Volume per atom, elastic constant C33 and elastic constant C12 of crystals of space group R3m

The table below lists the volume per atom, elastic constant C33 and elastic constant C12 of 13 crystals of space group R3m, all calculated with PET-OMAD-S in UPET.

```
crystal      volume per atom (Å³)  C33 (GPa)  C12 (GPa)
Al2GaInBN5                 10.693     455.11        255
Ta2Nb2C3                   12.166     407.22        147
Ti3Ta2Nb2N7                 9.991     391.60        150
Si3GeSnC3                  13.935     300.59         80
NbGaGeC                    16.872     242.33         81
ZnCdO2                     13.813     211.34         88
CuGePS                     18.442     170.29         59
Ga5AsP4                    20.599     152.01         47
GaInAsP                    24.078     127.71         42
Zn2SeS                     20.750     125.90         48
GaIn3Bi2As2                31.353      79.46         32
Hg5Te2Se3                  31.144      73.58         37
Ga3InBi3P                  29.805      73.35         34
```

Looking at the elastic constant C12, the extremes are Al2GaInBN5 at 255 GPa and GaIn3Bi2As2 at 32 GPa. As a rough rule in this table, the volume per atom is smaller for crystals whose elastic constant C12 is higher, although not every pair follows it. The trend breaks for Al2GaInBN5 relative to Ti3Ta2Nb2N7, where a higher elastic constant C12 (255 GPa rather than 150 GPa) comes with a volume per atom that is larger, namely 10.693 Å³ rather than 9.991 Å³. Splitting the table, the 3 crystals that contain arsenic come to a mean elastic constant C12 of 40 GPa, and the others to 98 GPa.